The table below lists substitution energy and distance to the site's neighbours for 13 cadmium-doped crystals, calculated with SevenNet-l3i5 in SevenNet 0.13.0.

```
crystal     crystal structure                      defect  substitution energy (eV)  mean distance to neighbours (Å)
GaNO4                     I-4  Cd-doped, cell of 24 atoms                       2.6                             2.20
InPt7                   Fm-3m  Cd-doped, cell of 64 atoms                       0.7                             2.85
Al2CoRu               Heusler  Cd-doped, cell of 32 atoms                       3.0                             2.63
V3Al                    Pm-3n  Cd-doped, cell of 32 atoms                       1.5                             2.78
SiO2                   rutile  Cd-doped, cell of 48 atoms                       9.8                             2.09
Al4Ga3P7                  R3m  Cd-doped, cell of 42 atoms                       1.0                             2.55
Al3Ga2InN6               P3m1  Cd-doped, cell of 36 atoms                       3.2                             2.23
Ta6AgAu                  Pm-3  Cd-doped, cell of 32 atoms                      -0.2                             2.96
CaAgP                   P-62m  Cd-doped, cell of 27 atoms                       0.0                             3.07
CaNiH3       cubic perovskite  Cd-doped, cell of 35 atoms                       2.5                             2.60
Nb3Sn                   Pm-3n  Cd-doped, cell of 32 atoms                       1.2                             3.02
Al4CuPt                P4/mmm  Cd-doped, cell of 24 atoms                       0.8                             2.77
TlBi2                  P6/mmm  Cd-doped, cell of 36 atoms                       0.1                             3.68
```

The distance to the site's neighbours ranges from 2.09 Å for Cd-doped SiO2 to 3.68 Å for Cd-doped TlBi2. A higher substitution energy mostly goes together with a smaller distance to the site's neighbours in this table. Compared with Cd-doped Al4Ga3P7, Cd-doped Al2CoRu has a higher substitution energy, 3.0 eV against 1.0 eV. Its distance to the site's neighbours, however, is larger: 2.63 Å against 2.55 Å. Likewise, Cd-doped Nb3Sn has the higher substitution energy when compared with Cd-doped InPt7, with 1.2 eV against 0.7 eV. Its distance to the site's neighbours is nevertheless larger: 3.02 Å for Cd-doped Nb3Sn and 2.85 Å for Cd-doped InPt7. For the 3 entries that contain gallium, the mean distance to the site's neighbours comes to 2.33 Å. The rest of the table averages 2.84 Å.

Defect energies are for neutral defects, with atoms exchanged against the pure elements.